The table lists lattice parameter c and minimum direct gap for 8 crystals of space group P31m. All values were calculated with PBEsol in SIESTA 5.4.2.

<table>
<tr><th>crystal</th><th>c (Å)</th><th>minimum direct gap (eV)</th></tr>
<tr><td>MgZn2Cd3O6</td><td>5.607</td><td>0.3</td></tr>
<tr><td>Mg3Si2GeN6</td><td>5.332</td><td>0.8</td></tr>
<tr><td>Na2SeO</td><td>4.834</td><td>1.1</td></tr>
<tr><td>ZrSi5C6</td><td>5.070</td><td>1.3</td></tr>
<tr><td>Na2SO</td><td>4.728</td><td>1.5</td></tr>
<tr><td>Si5GeC6</td><td>5.114</td><td>2.2</td></tr>
<tr><td>Si5SnC6</td><td>5.195</td><td>2.3</td></tr>
<tr><td>Si5PbC6</td><td>5.239</td><td>2.4</td></tr>
</table>

Knowing the lattice parameter c of a crystal here says little about its minimum direct gap. Take Si5GeC6 5.114 Å, Si5SnC6 5.195 Å, Si5PbC6 5.239 Å. Only one element differs, each a row further down the same group. The lattice parameter c grows at every step. MgZn2Cd3O6 has the largest lattice parameter c in the table: 5.607 Å. Na2SO has the smallest: 4.728 Å.